### Films that contain ruthenium, calculated work function, mean nearest-neighbour distance, density of states near the Fermi level and surface energy

Listed below are 14 films that contain ruthenium with their work function, mean nearest-neighbour distance, density of states near the Fermi level and surface energy, as computed with PBEsol in VASP.

| crystal | crystal structure | film | work function (eV) | mean nearest-neighbour distance (Å) | DOS within 0.2 eV of the Fermi level (states/eV per atom) | surface energy (J/m²) |
|---|---|---|---|---|---|---|
| MgZrGaRu(110) | F-43m | 9.1 Å | 3.6 | 2.619 | 0.678 | 1.4 |
| RuPb2(100) | rutile | 10.1 Å | 4.0 | 2.662 | 0.704 | 1.0 |
| NiRuGe2(001) | P2_1/m | 18.9 Å | 4.6 | 2.380 | 0.404 | 1.8 |
| CoRuSi2(001) | P2_1 | 9.1 Å | 4.6 | 2.325 | 0.472 | 2.1 |
| Al2CuRu(110) | P4/mmm | 6.4 Å | 4.8 | 2.548 | 0.442 | 1.9 |
| AlCoRu(001) | Cmcm | 10.6 Å | 4.8 | 2.419 | 1.089 | 2.1 |
| Al6Co2RhRu3(100) | P2/m | 12.4 Å | 4.9 | 2.502 | 0.720 | 2.6 |
| PtRu3(100) | Imm2 | 6.8 Å | 4.9 | 2.572 | 1.324 | 3.3 |
| NiCu3Ru(110) | I4mm | 5.3 Å | 4.9 | 2.460 | 1.206 | 2.3 |
| Ru3W(0001) | P6_3/mmc | 4.3 Å | 5.0 | 2.507 | 1.121 | 2.8 |
| Ru3Re(0001) | P6_3/mmc | 6.4 Å | 5.0 | 2.575 | 0.769 | 3.1 |
| PtRu(100) | Pmn2_1 | 8.2 Å | 5.0 | 2.572 | 1.457 | 2.9 |
| RuP(100) | Pnma | 5.5 Å | 5.1 | 2.298 | 1.091 | 2.5 |
| RuWO4(010) | Cmmm | 10.3 Å | 5.2 | 1.943 | 0.447 | 1.2 |

A higher density of states near the Fermi level tends to accompany a higher surface energy, though not in every case. RuPb2(100) and Al2CuRu(110) are one exception. RuPb2(100) has the higher density of states near the Fermi level of the two, 0.704 states/eV per atom compared with 0.442 states/eV per atom, while its surface energy, 1.0 J/m², is lower than that of Al2CuRu(110), 1.9 J/m². The density of states near the Fermi level is highest for PtRu(100), at 1.457 states/eV per atom, and lowest for NiRuGe2(001), at 0.404 states/eV per atom.